Minimum direct gaps across crystals that contain oxygen

We calculate the minimum direct gaps of 8 crystals that contain oxygen with SCAN, running VASP, and collect the results in this table. The calculations start from structures already relaxed with PBE. Unlike the other columns, the mean atomic mass follows from the formula rather than from the calculations.

```
crystal    structure  mean atomic mass (u)  minimum direct gap (eV)
HfO2          Pca2_1                    70                    5.014
Sr2HfTiO6       Pmm2                    50                    3.237
Sr2HfTiO6       Amm2                    50                    3.576
HfSiO4        I4_1md                    45                    3.735
HfGe3O8         Pmmm                    44                    1.519
CdTiO3           R3c                    42                    2.996
CdAl2O4       spinel                    33                    3.168
TiO2            Pbcn                    27                    3.014
```

HfGe3O8 shows the smallest minimum direct gap (1.519 eV), while HfO2 shows the largest (5.014 eV). The data show a tendency for the mean atomic mass to follow the minimum direct gap, so crystals with a larger minimum direct gap mostly show a higher mean atomic mass. The tendency does not hold for CdAl2O4 and HfGe3O8. Although CdAl2O4 has a larger minimum direct gap (3.168 eV, against 1.519 eV for HfGe3O8), its mean atomic mass of 33 u is lower than the 44 u of HfGe3O8.